The following table gathers 19 crystals that contain carbon, together with their formation energy, mean nearest-neighbour distance and density as calculated at the r2SCAN level in VASP 6.6.1. The mean atomic mass is included for comparison. It follows from the formula rather than from any calculation.

| crystal | structure | formation energy (eV/atom) | mean nearest-neighbour distance (Å) | density (g/cm³) | mean atomic mass (u) |
|---|---|---|---|---|---|
| Hf3C2 | P4/mbm | -0.43 | 2.356 | 13.751 | 111.90 |
| Hf3CN2 | P2/m | -1.78 | 2.261 | 13.496 | 95.92 |
| ZrTa2C3 | I4/mmm | -0.84 | 2.238 | 11.563 | 81.53 |
| Ti2Ta5SiC6 | R3m | -0.74 | 2.227 | 11.096 | 78.62 |
| Hf8Al4CN3 | P-3m1 | -1.12 | 2.412 | 10.465 | 99.37 |
| SiPb2C | P-4m2 | 1.03 | 2.451 | 7.804 | 113.62 |
| Si3Ge2Pb3C4 | Cm | 0.68 | 2.076 | 7.039 | 74.93 |
| TiNbC2 | Fd-3m | -0.91 | 2.198 | 6.380 | 41.20 |
| Nb4Al3C6 | P6_3/mmc | -0.49 | 2.105 | 5.984 | 40.36 |
| Ti4CN2 | I4/mmm | -1.49 | 2.082 | 4.973 | 33.07 |
| Y3CF5 | P-62m | -3.17 | 2.273 | 4.780 | 41.52 |
| Zn3SiGe2C3S3 | P31m | -0.14 | 2.054 | 4.707 | 41.81 |
| Si2SnC | Pmm2 | 0.88 | 2.208 | 4.449 | 46.72 |
| GeSiC2 | C2/m | 0.51 | 1.773 | 4.308 | 31.18 |
| Si5GeSn2C2 | Cm | 0.23 | 2.094 | 4.282 | 47.45 |
| Si5Sn2C | Cmm2 | 0.35 | 2.215 | 3.959 | 48.73 |
| Ti2VSiC4 | P3m1 | -0.22 | 1.944 | 3.868 | 27.85 |
| MgSc2C2 | P-6m2 | -0.02 | 2.196 | 2.930 | 27.65 |
| LiZnC12 | P6/mmm | -0.02 | 1.654 | 2.149 | 15.46 |

- The density is highest for Hf3C2, at 13.751 g/cm³, and lowest for LiZnC12, at 2.149 g/cm³.
- Crystals with a higher mean atomic mass tend to have a higher density as well.
- You can see an exception in Si5Sn2C and Nb4Al3C6: Si5Sn2C has the higher mean atomic mass of the two, 48.73 u compared with 40.36 u, and still its density (3.959 g/cm³) is lower than that of Nb4Al3C6 (5.984 g/cm³).
- Each atom of Si5Sn2C occupies 20.439 Å³, compared with 11.200 Å³ for Nb4Al3C6. Because density is the mean atomic mass divided by this volume, the more spacious structure makes Si5Sn2C the less dense crystal even though its atoms are heavier.